# Point defects in crystals that contain oxygen compared by gap between filled and empty levels and maximum atomic spin moment

For 8 point defects in crystals that contain oxygen we tabulate the gap between filled and empty levels and maximum atomic spin moment. These are computed results, obtained with r2SCAN0 using the unnamed plane-wave code. The crystal structures had been relaxed beforehand with a different method, r2SCAN.

```
crystal    crystal structure                                      defect  gap between filled and empty levels (eV)  max. spin moment of an atom (μB)
MgZnGe2O6                 R3                   N-doped, cell of 40 atoms                                     4.407                              0.64
TaNbAl2O8               Pnc2                Ta vacancy, cell of 47 atoms                                     3.808                              1.12
In2O3                   Pbcn                   N-doped, cell of 40 atoms                                     3.117                              0.71
MgZnO2                  C2/m                  Au-doped, cell of 24 atoms                                     2.909                              0.53
CaWO4                 I4_1/a                  Bi-doped, cell of 48 atoms                                     0.000                              0.20
GaInCu2O4               Pmma                  Hg-doped, cell of 32 atoms                                     0.000                              0.20
ScGaCu2O4              P-3m1                  Cd-doped, cell of 32 atoms                                     0.000                              0.18
Mg2ZnO3                P-3m1  Mg vacancy (site 1 of 3), cell of 47 atoms                                     0.000                              0.30
```

As a general trend, a crystal with a larger gap between filled and empty levels tends to have a larger maximum atomic spin moment too. Compare N-doped MgZnGe2O6 with the Ta vacancy in TaNbAl2O8. The gap between filled and empty levels is 4.407 eV for N-doped MgZnGe2O6 and 3.808 eV for the Ta vacancy in TaNbAl2O8, so N-doped MgZnGe2O6 has the larger gap between filled and empty levels, but its maximum atomic spin moment is smaller: 0.64 μB against 1.12 μB.